## A look at band gap and volume per atom in crystals of space group P2_1/c that contain oxygen

Here are 8 crystals of space group P2_1/c that contain oxygen, each with its band gap and volume per atom. The numbers come from calculations with r2SCAN+rVV10, run in the unnamed plane-wave code.

| crystal | band gap (eV) | volume per atom (Å³) |
|---|---|---|
| TiO2 | 2.653 | 9.59 |
| MgSiO3 | 5.616 | 10.28 |
| ScAl2InO6 | 2.831 | 10.79 |
| Sb2O5 | 1.085 | 11.32 |
| HfO2 | 4.593 | 11.42 |
| ZrO2 | 4.160 | 11.68 |
| PdN2O6 | 1.845 | 11.72 |
| Y2Si2O7 | 5.556 | 12.80 |

There is no clear link between the band gap and the volume per atom in these crystals. MgSiO3 and Y2Si2O7 have nearly the same band gap, 5.616 eV and 5.556 eV. Their volume per atom differs clearly, 10.28 Å³ against 12.80 Å³. The volume per atom is largest for Y2Si2O7 (12.80 Å³) and smallest for TiO2 (9.59 Å³).